Mean nearest-neighbour distance and band gap for single layers

The table below lists 15 single layers with their mean nearest-neighbour distance and band gap. All values were calculated with r2SCAN in the unnamed plane-wave code.

```
crystal	mean nearest-neighbour distance (Å)	band gap (eV)
MgCdI4	2.9559	2.8
Bi5SbTe3Se6	2.9066	0.9
Bi2Sb2Te3Se3	2.9030	0.9
BiSbTe2S	2.8841	1.1
Sc3BiTe5Se	2.8272	1.2
BiSbTeSeS	2.7500	1.3
GaInTeSe	2.6122	1.5
Nb3Te2SeS3	2.5622	0.0
TiSnSe3S	2.5512	0.0
AlGa2In3Se6	2.5485	2.1
Ge4TeSe4S3	2.4853	0.0
ZrWS4	2.4590	0.0
TaWMoS6	2.4143	0.0
ReW2MoS8	2.3960	0.0
FeNiPBr	2.1983	0.0
```

On the whole, a larger band gap goes with a larger mean nearest-neighbour distance in this table. Expect some exceptions. An example that breaks the pattern: AlGa2In3Se6 (band gap 2.1 eV, mean nearest-neighbour distance 2.5485 Å) and Bi5SbTe3Se6 (band gap 0.9 eV, mean nearest-neighbour distance 2.9066 Å). Although the band gap of AlGa2In3Se6 is larger, its mean nearest-neighbour distance is smaller. The largest mean nearest-neighbour distance in the table belongs to MgCdI4 (2.9559 Å). The smallest mean nearest-neighbour distance belongs to FeNiPBr (2.1983 Å).